**Sheets that contain selenium: minimum direct gap and ionisation energy**

What follows are the calculated minimum direct gap and ionisation energy of 10 sheets that contain selenium. The method was vdW-DF-cx, and the program was SIESTA 5.4.2. The geometries used here were relaxed in advance with PBE+D3(BJ).

\begin{tabular}{lrrr}
\hline
crystal & form & minimum direct gap (eV) & ionisation energy (eV) \\
\hline
Sn2SeS3 & 3 layers & 1.232 & 6.413 \\
Sn5Se3S7 & single layer & 0.963 & 6.221 \\
In2SeS & single layer & 1.866 & 6.106 \\
PtSnSe4 & 2 layers & 0.728 & 5.519 \\
Bi2Te2Se & single layer & 1.327 & 5.454 \\
BiSbTeSe2 & 2 layers & 0.582 & 5.411 \\
Sb2Se3 & 2 layers & 0.931 & 5.022 \\
Ga2TeSe & 2 layers & 1.141 & 4.965 \\
MoSeS & 2 layers & 1.668 & 4.682 \\
Ga3SeS2 & 2 layers & 1.898 & 5.688 \\
\hline
\end{tabular}

At the top of the minimum direct gap scale sits Ga3SeS2, with 1.898 eV. At the bottom sits BiSbTeSe2, with 0.582 eV. Sorting the crystals by ionisation energy does not sort them by minimum direct gap in any recognisable way. The ionisation energy of Bi2Te2Se is 5.454 eV, and that of BiSbTeSe2 is 5.411 eV. These are nearly the same. The minimum direct gap, 1.327 eV against 0.582 eV, is clearly not.